Here I collect 13 crystals with the Heusler structure that contain ruthenium together with their lattice parameter a and bulk modulus. All values come from my own PET-MAD-S 1.6 calculations in UPET.

\begin{tabular}{lrr}
\hline
crystal & a (Å) & bulk modulus (GPa) \\
\hline
AlRu2W & 6.10 & 224.17 \\
AlRu2Mo & 6.10 & 219.87 \\
TaAlRu2 & 6.15 & 218.21 \\
Ru2SiGe & 5.92 & 216.64 \\
NbAgRu2 & 6.22 & 209.82 \\
AlCuRu2 & 5.92 & 209.22 \\
RuWMo2 & 6.25 & 207.96 \\
RuWGe2 & 6.12 & 195.89 \\
TiAlRu2 & 6.05 & 191.01 \\
TiNbRu2 & 6.26 & 169.23 \\
TiTaRu2 & 6.25 & 168.56 \\
PaInRu2 & 6.61 & 158.89 \\
LiIn2Ru & 6.47 & 102.58 \\
\hline
\end{tabular}

Of the crystals in the table, AlRu2W has the highest bulk modulus (224.17 GPa) and LiIn2Ru the lowest (102.58 GPa). On the whole, crystals with a higher bulk modulus have a smaller lattice parameter a, though the rule is not strict. Compare TaAlRu2 and TiAlRu2. The bulk modulus is 218.21 GPa for TaAlRu2 and 191.01 GPa for TiAlRu2, the lattice parameter a 6.15 Å and 6.05 Å. Here the crystal with the higher bulk modulus has the larger lattice parameter a, contrary to the trend. The 5 crystals that contain aluminium have a mean bulk modulus of 212.50 GPa, the others one of 178.70 GPa.